The minimum direct gaps listed here for 18 crystals that contain nitrogen are calculated values. We obtained them with PBEsol in VASP. The crystal structures were relaxed beforehand with a different method, r2SCAN. Keep in mind that the mean atomic mass is fixed by the formula alone and is not a calculated result.

\begin{tabular}{lrrr}
\hline
crystal & structure & minimum direct gap (eV) & mean atomic mass (u) \\
\hline
ScInN2 & P3m1 & 1.40 & 47 \\
Ge3N4 & P31c & 2.28 & 39 \\
Sc3AlGa2N6 & Cm & 2.13 & 32 \\
AlBPN & P3m1 & 1.26 & 21 \\
ScAlGa4N6 & Cm & 2.36 & 36 \\
Y2Sc3Al2InN8 & Pmm2 & 0.61 & 37 \\
AlGa3In2N6 & P3m1 & 0.53 & 46 \\
Sc2InN3 & Immm & 1.59 & 41 \\
AlIn2N3 & C2/m & 1.13 & 50 \\
YSc2In2N5 & Imm2 & 0.94 & 48 \\
Li2HN & R3m & 2.62 & 7 \\
Ba3SrH6Se12N2 & P-6 & 0.34 & 62 \\
P3N5 & Imm2 & 3.28 & 20 \\
SiGe5N8 & Pm & 2.54 & 36 \\
K2HN & R3m & 0.96 & 23 \\
NbN & I4\_1md & 0.62 & 53 \\
Al2GaInN4 & I-4 & 2.06 & 37 \\
Ga5InN6 & P3m1 & 0.78 & 46 \\
\hline
\end{tabular}

The largest minimum direct gap here is that of P3N5, 3.28 eV, and the smallest is that of Ba3SrH6Se12N2, 0.34 eV. The minimum direct gap and the mean atomic mass mostly move in opposite directions: a larger minimum direct gap usually comes with a lower mean atomic mass. Ge3N4 and K2HN go against this tendency. Ge3N4 has the larger minimum direct gap of the two (2.28 eV against 0.96 eV), yet its mean atomic mass (39 u) is higher than that of K2HN (23 u). Compare ScInN2 with Y2Sc3Al2InN8 as well: ScInN2 has the larger minimum direct gap of the two, 1.40 eV against 0.61 eV, and still its mean atomic mass, 47 u, is higher than the 37 u found for Y2Sc3Al2InN8.